## Table of volume per atom, longitudinal speed of sound and shear modulus: crystals that contain manganese

For 18 crystals that contain manganese, volume per atom, longitudinal speed of sound and shear modulus were calculated with MACE-MPA-0, using MACE 0.3.16. The table gives the results.

| crystal | structure | volume per atom (Å³) | longitudinal speed of sound (km/s) | shear modulus (GPa) |
|---|---|---|---|---|
| MnCrB8 | C2/m | 7.46 | 11.561 | 206.31 |
| MnFe7B4 | Cmm2 | 8.95 | 7.336 | 147.35 |
| Mn8CN | Fm-3m | 10.63 | 6.197 | 100.62 |
| MnCoNi6 | P4/mmm | 11.22 | 6.171 | 100.28 |
| MnFeCo2 | P4/mmm | 11.73 | 6.272 | 93.81 |
| MnGaCo2 | Heusler | 11.84 | 5.890 | 93.36 |
| MnFe3Co2 | Cmmm | 11.51 | 5.824 | 85.59 |
| MnFeNi2 | C2/m | 11.44 | 5.570 | 84.59 |
| MnFeNiPt | P4mm | 13.49 | 5.018 | 80.74 |
| NbMnN | I-4m2 | 12.44 | 5.575 | 78.22 |
| MnAlFeNi | F-43m | 11.86 | 6.161 | 77.97 |
| MnCoCuPd | Pmm2 | 13.24 | 5.127 | 66.16 |
| MnGa2O4 | spinel | 11.33 | 6.604 | 56.51 |
| MnCo3Si3Pb | R3 | 13.04 | 4.733 | 54.59 |
| MnCrS2 | Imm2 | 16.13 | 4.263 | 27.08 |
| ZrMnF6 | Fm-3m | 18.28 | 6.263 | 25.08 |
| MnMoS3 | P2_1/m | 17.61 | 3.567 | 22.66 |
| NaLiMn2S4 | Pm | 21.91 | 3.776 | 6.49 |

Sorting by volume per atom brings out an inverse trend. A larger volume per atom generally means a lower shear modulus. The tendency does not always hold. For MnGaCo2, the volume per atom is larger than for MnGa2O4 (11.84 Å³ against 11.33 Å³), and still its shear modulus is higher (93.36 GPa against 56.51 GPa). Mean shear modulus: 18.74 GPa for the 3 crystals that contain sulfur, 90.08 GPa for the others.